## Crystals of space group Pnma: electronic permittivity and maximum zone-centre phonon frequency without LO shift

The table below lists the electronic permittivity and maximum zone-centre phonon frequency without LO shift of 6 crystals of space group Pnma, all calculated with PBE in Quantum ESPRESSO.

```
crystal  electronic relative permittivity  max. phonon at Γ, no LO shift (cm⁻¹)
NaTaO3                               5.21                                   918
ScAlO3                               4.44                                   695
TiO2                                 4.32                                   983
SrH2                                 4.08                                  1036
Li2HIO                               2.76                                  3561
SrF2                                 2.36                                   353
```

There is no obvious link between maximum zone-centre phonon frequency without LO shift and electronic permittivity among these crystals. The table spans maximum zone-centre phonon frequency without LO shift values from 353 cm⁻¹ for SrF2 up to 3561 cm⁻¹ for Li2HIO.